This table gives transverse speed of sound, longitudinal speed of sound and maximum zone-centre phonon frequency without LO shift for 12 crystals that contain ruthenium. Calculations done in MACE at the MACE-MPA-0 level.

```json
[
  {"crystal": "AlNiCuRu", "structure": "P4mm", "transverse speed of sound (km/s)": 2.79, "longitudinal speed of sound (km/s)": 5.6, "max. phonon at Γ, no LO shift (cm⁻¹)": 270.4},
  {"crystal": "TaRu2W", "structure": "Pmmm", "transverse speed of sound (km/s)": 2.23, "longitudinal speed of sound (km/s)": 4.8, "max. phonon at Γ, no LO shift (cm⁻¹)": 181.8},
  {"crystal": "Ti2Ta2AlRu5", "structure": "Amm2", "transverse speed of sound (km/s)": 2.92, "longitudinal speed of sound (km/s)": 5.8, "max. phonon at Γ, no LO shift (cm⁻¹)": 312.9},
  {"crystal": "Co2NiRu", "structure": "R3m", "transverse speed of sound (km/s)": 3.50, "longitudinal speed of sound (km/s)": 6.3, "max. phonon at Γ, no LO shift (cm⁻¹)": 231.4},
  {"crystal": "NaLaRu2O6", "structure": "P4/mmm", "transverse speed of sound (km/s)": 2.78, "longitudinal speed of sound (km/s)": 6.2, "max. phonon at Γ, no LO shift (cm⁻¹)": 722.5},
  {"crystal": "RuSi", "structure": "CsCl type", "transverse speed of sound (km/s)": 3.74, "longitudinal speed of sound (km/s)": 7.4, "max. phonon at Γ, no LO shift (cm⁻¹)": 243.6},
  {"crystal": "Ti3Ta2CuRu4", "structure": "P4mm", "transverse speed of sound (km/s)": 2.51, "longitudinal speed of sound (km/s)": 5.1, "max. phonon at Γ, no LO shift (cm⁻¹)": 314.6},
  {"crystal": "Ba2AlRuO6", "structure": "Fm-3m", "transverse speed of sound (km/s)": 3.42, "longitudinal speed of sound (km/s)": 6.2, "max. phonon at Γ, no LO shift (cm⁻¹)": 648.7},
  {"crystal": "Ru8Si7Ge", "structure": "R3", "transverse speed of sound (km/s)": 3.65, "longitudinal speed of sound (km/s)": 6.3, "max. phonon at Γ, no LO shift (cm⁻¹)": 427.5},
  {"crystal": "TiTaRu2", "structure": "P4/mmm", "transverse speed of sound (km/s)": 2.23, "longitudinal speed of sound (km/s)": 5.1, "max. phonon at Γ, no LO shift (cm⁻¹)": 269.2},
  {"crystal": "CoIrRu", "structure": "Imm2", "transverse speed of sound (km/s)": 3.45, "longitudinal speed of sound (km/s)": 6.0, "max. phonon at Γ, no LO shift (cm⁻¹)": 186.1},
  {"crystal": "AlCoRuSn", "structure": "P4mm", "transverse speed of sound (km/s)": 3.03, "longitudinal speed of sound (km/s)": 5.6, "max. phonon at Γ, no LO shift (cm⁻¹)": 294.7}
]
```

Where the transverse speed of sound is higher, the longitudinal speed of sound is mostly higher as well. AlCoRuSn is an exception with respect to NaLaRu2O6. Its transverse speed of sound is higher (3.03 km/s against 2.78 km/s), but its longitudinal speed of sound is lower (5.6 km/s against 6.2 km/s). Mean transverse speed of sound for the 4 crystals that contain tantalum: 2.47 km/s. For the rest: 3.29 km/s.